Calculated density, mean nearest-neighbour distance and minimum optical phonon frequency for crystals that contain tungsten

We calculated density, mean nearest-neighbour distance and minimum optical phonon frequency for 6 crystals that contain tungsten with MACE-MPA-0, using MACE 0.3.16. The table gives the results.

| crystal | density (g/cm³) | mean nearest-neighbour distance (Å) | min. optical phonon at Γ (cm⁻¹) |
|---|---|---|---|
| RhIrW6 (Pm-3) | 19.0 | 2.551 | −39.53 |
| TaWN2 (Pmm2) | 15.8 | 2.186 | 118.58 |
| TaWMoC3 (P3m1) | 12.8 | 2.147 | −56.58 |
| HfTiWC2 (R3m) | 11.6 | 2.164 | 80.36 |
| TaAl5CuW (P4/mmm) | 7.9 | 2.648 | 86.93 |
| Mg2WGeO6 (R3) | 5.7 | 2.013 | −104.07 |

In most cases, the mean nearest-neighbour distance increases as the minimum optical phonon frequency does. The trend does not hold for TaWN2 and RhIrW6. With 118.58 cm⁻¹ against −39.53 cm⁻¹, the minimum optical phonon frequency of TaWN2 is higher, while its mean nearest-neighbour distance, 2.186 Å against 2.551 Å, is smaller. Of the crystals listed, TaWN2 has the highest minimum optical phonon frequency (118.58 cm⁻¹) and Mg2WGeO6 the lowest minimum optical phonon frequency (−104.07 cm⁻¹). Where the table gives a negative phonon frequency, the frequency is imaginary and the structure is not stable in this form.